## Maximum shift of a host atom and outward shift of the neighbours, calculated for germanium vacancies in crystals that contain germanium

We calculated maximum shift of a host atom and outward shift of the neighbours for 8 germanium vacancies in crystals that contain germanium with LDA, running CP2K 2026.2. The values follow.

| crystal | crystal structure | defect | max. shift of a host atom (Å) | mean outward shift of neighbours (Å) |
|---|---|---|---|---|
| SiGe3 | C2/m | Ge vacancy (site 3 of 6), cell of 31 atoms | 2.01 | −0.6 |
| Ge7Sn | Pmn2_1 | Ge vacancy (site 1 of 7), cell of 31 atoms | 1.73 | −0.5 |
| Si4Ge3Sn | Pmm2 | Ge vacancy (next to 2 Ge and 2 Sn), cell of 31 atoms | 0.56 | −0.4 |
| Si3Ge | Pmn2_1 | Ge vacancy, cell of 31 atoms | 0.51 | −0.4 |
| SiGe5 | Imm2 | Ge vacancy (next to 3 Ge and 1 Si), cell of 29 atoms | 0.44 | −0.3 |
| SiGe7 | P3m1 | Ge vacancy (site 3 of 7), cell of 31 atoms | 0.40 | −0.3 |
| ZnGeP2 | I-42d | Ge vacancy, cell of 31 atoms | 0.21 | −0.2 |
| ZrGeSb | P4/nmm | Ge vacancy, cell of 23 atoms | 0.04 | 0.0 |

Maximum shift of a host atom ranges from 0.04 Å for the Ge vacancy in ZrGeSb to 2.01 Å for the Ge vacancy in SiGe3. Crystals with a larger outward shift of the neighbours mostly have a smaller maximum shift of a host atom.